The table below lists the Poisson's ratio and shear modulus of 9 crystals that contain chromium, all calculated with PBEsol in the unnamed code.

| crystal | structure | Poisson's ratio | shear modulus (GPa) |
|---|---|---|---|
| Cr2Pd5Pt | I4/mmm | 0.307 | 92 |
| NbCrN2 | Fd-3m | 0.326 | 119 |
| Ti2CrPt | Heusler | 0.333 | 77 |
| CrW3C2N2 | Fmm2 | 0.237 | 249 |
| MgCr2Se4 | spinel | 0.351 | 24 |
| CrWSi4 | C2/m | 0.167 | 188 |
| Na3CrBr6 | P-31c | 0.333 | 6 |
| VCrNi8 | P4/m | 0.306 | 109 |
| Cr2Al | I4/mmm | 0.279 | 103 |

The Poisson's ratio is highest for MgCr2Se4, at 0.351, and lowest for CrWSi4, at 0.167. In most cases, the crystal with the higher shear modulus has the lower Poisson's ratio. Compare NbCrN2 with Cr2Al. Although NbCrN2 has the higher shear modulus of the two (119 GPa against 103 GPa), its Poisson's ratio of 0.326 is higher than the 0.279 of Cr2Al.